Computed longitudinal speed of sound, transverse speed of sound, Young's modulus and density across crystals that contain zirconium

Calculations with PET-OMat-S in UPET gave the longitudinal speed of sound, transverse speed of sound, Young's modulus and density shown here. The set covers 10 crystals that contain zirconium.

```
crystal               longitudinal speed of sound (km/s)  transverse speed of sound (km/s)  Young's modulus (GPa)  density (g/cm³)
Zr2Hf3CN4 (R3m)                                     6.33                               3.7                 361.28             10.8
Zr2Ti3N5 (Immm)                                     8.46                               4.8                 355.09              6.2
Zr4HfTi2WN8 (I4/mmm)                                7.12                               3.9                 338.93              8.6
ZrTi3Nb2N6 (P3m1)                                   8.10                               4.4                 332.70              6.6
ZrVN2 (P3m1)                                        7.60                               4.2                 302.31              6.7
ZrHf2Cr3N6 (Amm2)                                   6.39                               3.5                 287.87              9.0
ZrZnAl2N4 (Pm)                                      7.53                               4.0                 190.68              4.5
ZrV2Co2 (I4/mmm)                                    5.37                               2.2                  97.51              7.0
Zr3HfMn8 (P3m1)                                     4.67                               2.0                  95.24              8.6
MgZrTlAg (F-43m)                                    3.47                               1.6                  56.53              8.4
```

- A higher transverse speed of sound usually goes with a higher longitudinal speed of sound in this table.
- Not all pairs follow the trend. Zr2Hf3CN4 has a higher transverse speed of sound than ZrHf2Cr3N6 (3.7 km/s vs. 3.5 km/s). Its longitudinal speed of sound is lower, though: 6.33 km/s vs. 6.39 km/s.
- Among the 7 crystals that contain nitrogen, the mean transverse speed of sound is 4.1 km/s. Among the others it is 1.9 km/s.